Calculated here with MACE-MPA-0+D3(BJ) in MACE: substitution energy and distance to the site's neighbours of 12 point defects in crystals that contain aluminium, one row per crystal.

| crystal | crystal structure | defect | substitution energy (eV) | mean distance to neighbours (Å) |
|---|---|---|---|---|
| Al2GaInN4 | I-4 | Ge-doped, cell of 32 atoms | 2.595 | 1.896 |
| ScAlN2 | R-3m | Zn-doped, cell of 32 atoms | 3.505 | 2.176 |
| Al2Ga2P3N | C2 | Si-doped, cell of 32 atoms | 2.745 | 2.349 |
| Al4GaSb2As3 | Imm2 | In-doped, cell of 30 atoms | 0.412 | 2.670 |
| GaAlN2 | Pmn2_1 | C-doped, cell of 32 atoms | 3.114 | 1.932 |
| Al2TeSe | – | P-doped, sheet, cell of 36 atoms | 1.079 | 2.351 |
| AlBN2 | P3m1 | Si-doped, cell of 36 atoms | −0.525 | 1.713 |
| AlSe | P-6m2 | S-doped, cell of 32 atoms | −0.395 | 2.331 |
| Al4Se3S | P3m1 | Cd-doped, cell of 32 atoms | 1.205 | 2.565 |
| Al3As2P | I-4m2 | Ga-doped, cell of 30 atoms | 0.218 | 2.458 |
| Al2GaN3 | I4/mmm | C-doped, cell of 30 atoms | 2.846 | 2.050 |
| AlGaIn2As4 | R3m | Si-doped, cell of 32 atoms | 1.070 | 2.443 |

Plotted against each other, substitution energy and distance to the site's neighbours scatter without a clear trend in this set. Among the 6 crystals that contain nitrogen, the mean distance to the site's neighbours comes to 2.019 Å, while the others have a mean of 2.470 Å.

For the defect energies, atoms are exchanged with the pure elements and the defects are neutral.